### Calculated maximum atomic spin moment, volume per atom and density for crystals that contain titanium

The table below lists maximum atomic spin moment, volume per atom and density for 11 crystals that contain titanium, all calculated with TPSS in VASP 6.6.1.

```
crystal             max. spin moment of an atom (μB)  volume per atom (Å³)  density (g/cm³)
TiN (WC type)                                   0.38                   9.8            5.227
TiTaCN (P-6m2)                                  0.48                  10.8            9.794
TiCu3 (Cu3Au type)                              0.68                  13.1            7.555
TiAu (CsCl type)                                0.74                  17.2           11.824
HfTiTaNbO8 (Cmm2)                               0.77                  11.9            7.288
TiCo (CsCl type)                                1.00                  13.0            6.836
TiCoNiIr (Pmmm)                                 1.03                  12.5           11.918
SrTi3O6 (R32)                                   1.06                  11.4            4.751
TiNbVN3 (Imm2)                                  1.08                   9.9            6.543
TiAg3 (Cu3Au type)                              1.34                  17.4            8.844
TiNbCrN3 (Imm2)                                 2.38                   9.9            6.578
```

There is no obvious pattern connecting density with maximum atomic spin moment in the table. The density hardly differs between TiNbVN3 (6.543 g/cm³) and TiNbCrN3 (6.578 g/cm³), while the maximum atomic spin moment clearly does (1.08 μB and 2.38 μB). TiNbCrN3 comes out on top for maximum atomic spin moment with 2.38 μB, while TiN sits at the bottom with 0.38 μB.